The table lists 18 point defects in crystals that contain aluminium together with their change in volume per atom, maximum gap near the Fermi level and distance to the site's neighbours, as calculated with r2SCAN+rVV10 in the unnamed plane-wave code.

```
crystal     crystal structure                                                               defect  change in volume (%)  max. gap near the Fermi level (eV)  mean distance to neighbours (Å)
YAlO3                    Pnma                                           Pb-doped, cell of 40 atoms                 6.314                                2.70                           2.2123
AlBO3                    R-3c                                           Sn-doped, cell of 40 atoms                 5.473                                3.60                           2.1799
BaAl2O4                P6_322                                            P-doped, cell of 42 atoms                 5.430                                2.96                           2.2897
AlBAs2                  P-4m2                                                               25% Si                 5.367                                0.79                           2.3723
Al2GaInO6                  R3                                           Sn-doped, cell of 40 atoms                 3.846                                3.33                           2.0747
ZnAl2O4                spinel                                           As-doped, cell of 28 atoms                 3.565                                1.05                           2.1182
Sr2NbAlO6               Fm-3m                                           Cl-doped, cell of 40 atoms                 3.539                                3.28                           2.2532
LaAlO3                   R-3c                                           Mo-doped, cell of 40 atoms                 3.028                                2.43                           2.0469
MgAl2O4                  Cmcm                                                               2.5% S                 2.744                                5.47                           2.1945
Al4C3                    R-3m                                           As-doped, cell of 63 atoms                 2.624                                1.54                           2.3167
K2Al2Sb2O7              P-3m1                                           Pb-doped, cell of 26 atoms                 1.599                                2.98                           2.0848
AlAgHg2S4               I-42m                                           In-doped, cell of 32 atoms                 0.940                                0.85                           2.5024
GaAlAs2                Pmn2_1                                           Ge-doped, cell of 32 atoms                 0.246                                1.52                           2.4280
AlCuO2               P6_3/mmc                                           Fe-doped, cell of 32 atoms                 0.173                                0.50                           1.8692
Al2Os                  I4/mmm  Zn-doped, −1.6% biaxial strain in the (001) plane, cell of 48 atoms                −0.046                                0.46                           2.7870
Al6Ge5                   R-3c                                           Si-doped, cell of 44 atoms                −0.162                                0.45                           2.5392
Al2InSbAs2               P3m1                                                             11.1% Se                −0.811                                0.36                           2.6522
Al2AsP                   P3m1                                            N-doped, cell of 48 atoms                −2.557                                0.97                           2.0457
```

The change in volume per atom ranges from −2.557 % for N-doped Al2AsP up to 6.314 % for Pb-doped YAlO3. Where the change in volume per atom is larger, the maximum gap near the Fermi level is usually larger too. The trend does not hold for AlBAs2 with 25% Si compared with Pb-doped K2Al2Sb2O7. With 5.367 % against 1.599 %, AlBAs2 with 25% Si has the larger change in volume per atom, but its maximum gap near the Fermi level of 0.79 eV is smaller than that of Pb-doped K2Al2Sb2O7, which is 2.98 eV.